This table lists 8 crystals of space group C2/m with their density and shear modulus. All values were calculated with PET-OMat-S in UPET.

| crystal | density (g/cm³) | shear modulus (GPa) |
|---|---|---|
| Zr5TiN6 | 6.9 | 128.88 |
| Sc3In2N5 | 6.0 | 107.53 |
| CoNi2Pt | 12.7 | 94.64 |
| La2Sc2InN5 | 6.3 | 70.26 |
| Zn5Ni4Pt | 10.0 | 57.62 |
| Hf4ZnAu | 13.4 | 53.53 |
| Mg3Te2S | 4.2 | 32.54 |
| Sn5Te4Se | 6.2 | 19.83 |

Between density and shear modulus there is no evident trend across the listed crystals.